We calculated mean nearest-neighbour distance, density of states near the Fermi level and work function for 15 films that contain hafnium. The method was PBEsol, and the program was VASP 6.6.1.

```
crystal         crystal structure                    film  mean nearest-neighbour distance (Å)  DOS within 0.2 eV of the Fermi level (states/eV per atom)  work function (eV)
Hf3Ti2Ta4(100)                  –  7 Å, Ta at the surface                                2.817                                                       1.52               4.560
HfTiSi2(11-20)               R-3m                   7.6 Å                                2.545                                                       0.83               4.349
ZrHfIn2(010)               P2_1/m                   6.1 Å                                2.904                                                       0.98               4.248
HfWCN(11-20)                 P3m1                   8.9 Å                                2.108                                                       0.55               4.220
HfTa2Si6(001)                C222                   6.6 Å                                2.578                                                       0.94               4.186
HfTi2N3(10-10)              P-3m1                   5.3 Å                                1.946                                                       0.53               4.134
Hf2Au(001)                 I4/mmm                  17.3 Å                                2.920                                                       1.08               4.117
HfTiN2(10-10)               P-3m1                   7.9 Å                                2.121                                                       0.40               4.101
HfNi2Sb(10-10)           P6_3/mmc                   7.2 Å                                2.421                                                       0.58               3.992
HfTiSi(001)                  Cmcm                   4.3 Å                                2.656                                                       0.81               3.835
ZrHf3CN(010)                 Amm2                   3.8 Å                                2.198                                                       0.96               3.739
HfC(110)                rock salt                   4.9 Å                                2.247                                                       0.49               3.720
Hf2NiCu(010)                 Amm2                   8.1 Å                                2.558                                                       0.98               3.701
HfTiN(100)                   Cmmm                   7.0 Å                                2.097                                                       0.71               3.624
ScHfSi(10-10)            P6_3/mmc                  12.1 Å                                2.749                                                       1.02               3.433
```

The mean nearest-neighbour distance and the work function show no clear relation in this table. For the work function, ScHfSi(10-10) marks the low end of the table and Hf3Ti2Ta4(100) the high end.